Table of surface energy and mean nearest-neighbour distance for films with (10-10) faces that contain titanium

In this round I calculated surface energy and mean nearest-neighbour distance for 8 films with (10-10) faces that contain titanium using MACE 0.3.16 with MACE-MPA-0, and I list the values here.

| crystal | crystal structure | film | surface energy (J/m²) | mean nearest-neighbour distance (Å) |
|---|---|---|---|---|
| Ti(10-10) | P6/mmm | 6.6 Å | 2.3 | 2.594 |
| TiCrSe2(10-10) | P-3m1 | 9.5 Å | 0.5 | 2.564 |
| HfTiN2(10-10) | P-3m1 | 5.3 Å | 1.6 | 2.112 |
| Zr2TiN3(10-10) | P-3m1 | 8.2 Å | 2.4 | 2.106 |
| HfTi2CN2(10-10) | P-3m1 | 10.6 Å | 2.9 | 2.082 |
| TiTaC2(10-10) | R-3m | 3.6 Å | 2.9 | 2.073 |
| TiVC2(10-10) | R-3m | 3.5 Å | 2.8 | 2.009 |
| TiCrC2(10-10) | R-3m | 5.1 Å | 3.2 | 1.916 |

I find the largest mean nearest-neighbour distance for Ti(10-10), at 2.594 Å, and the smallest mean nearest-neighbour distance for TiCrC2(10-10), at 1.916 Å. On the whole, a smaller mean nearest-neighbour distance is mostly found in the crystals whose surface energy is higher. The trend does not hold for HfTi2CN2(10-10) and TiVC2(10-10). Although the surface energy of HfTi2CN2(10-10) is higher (2.9 J/m² compared with 2.8 J/m²), its mean nearest-neighbour distance of 2.082 Å is larger than the 2.009 Å of TiVC2(10-10).